The table lists 13 films with (11-20) faces that contain phosphorus with their mean nearest-neighbour distance and surface energy. We calculated these values with PET-MAD-S 1.6, using UPET.

| crystal | crystal structure | film | mean nearest-neighbour distance (Å) | surface energy (J/m²) |
|---|---|---|---|---|
| NaSnP(11-20) | P6_3mc | 5.8 Å | 2.638 | 0.65 |
| In2AsP(11-20) | R3m | 8.4 Å | 2.554 | 0.63 |
| InP(11-20) | wurtzite | 14.7 Å | 2.531 | 0.65 |
| NbP(11-20) | WC type | 11.6 Å | 2.510 | 2.50 |
| GaIn2SbP2(11-20) | P3m1 | 8.5 Å | 2.506 | 0.47 |
| GaInSbP(11-20) | P3m1 | 6.3 Å | 2.492 | 0.38 |
| Li4CdP2(11-20) | R-3m | 6.6 Å | 2.425 | 0.59 |
| ScAl2P3(11-20) | P-6m2 | 5.4 Å | 2.417 | 1.13 |
| Al2GaIn2P5(11-20) | R3m | 8.0 Å | 2.374 | 0.80 |
| GaAlP2(11-20) | P3m1 | 9.7 Å | 2.334 | 0.87 |
| In2PN(11-20) | P3m1 | 5.7 Å | 2.205 | 0.69 |
| AlBPN(11-20) | R3m | 4.7 Å | 1.685 | 1.62 |
| B2PN(11-20) | P3m1 | 4.3 Å | 1.600 | 0.57 |

NbP(11-20) has the highest surface energy in the table, at 2.50 J/m². GaInSbP(11-20) has the lowest, at 0.38 J/m². We find no clear trend between the surface energy and the mean nearest-neighbour distance. The mean surface energy is 0.60 J/m² over the 6 crystals that contain indium. It is 1.13 J/m² over the remaining crystals.